Band gap, ionisation energy and electron affinity in a set of films that contain germanium

This table covers 12 films that contain germanium. For each crystal it gives the band gap, ionisation energy and electron affinity. The values come from calculations with r2SCAN+rVV10, run in VASP 6.6.1. The structures used here were not relaxed with the same method. Their relaxation had been done with PBE.

```
crystal          crystal structure              film  band gap (eV)  ionisation energy (eV)  electron affinity (eV)
Ge2Sb2Te5(010)                  Cm            12.2 Å            0.6                   4.705                     4.1
GeSn(110)              zinc blende  11.0 Å, H-capped            0.6                   4.621                     4.0
GeSnTeSe(11-20)                R3m            19.1 Å            0.6                   4.789                     4.2
SiGe3(10-10)                P6_3mc  10.4 Å, H-capped            1.0                   4.600                     3.6
GeSnO4(010)                   Cmmm            10.0 Å            1.2                   7.531                     6.3
GeSnS2(010)                     Cm             7.9 Å            1.2                   5.000                     3.8
SiGe5(11-20)                  P3m1   8.1 Å, H-capped            1.3                   4.677                     3.4
Ge3Sn(11-20)                   R3m   4.2 Å, H-capped            1.8                   5.123                     3.3
Ge2N2O(110)                   Imm2            11.8 Å            2.1                   7.130                     5.1
ZrGeO4(100)                  I-4m2             7.7 Å            3.2                   6.941                     3.7
TiGe2O6(001)                    C2             5.9 Å            3.2                   8.142                     4.9
GeO2(0001)                  P3_121            11.6 Å            3.9                   8.783                     4.9
```

In most cases, the crystal with the higher ionisation energy also has the larger band gap. GeSnO4(010) and Ge3Sn(11-20) go against this tendency. The ionisation energy of GeSnO4(010) is higher, at 7.531 eV against 5.123 eV. Yet its band gap is smaller, at 1.2 eV against 1.8 eV. The 5 crystals that contain oxygen have a mean ionisation energy of 7.705 eV. The remaining crystals have a mean of 4.788 eV.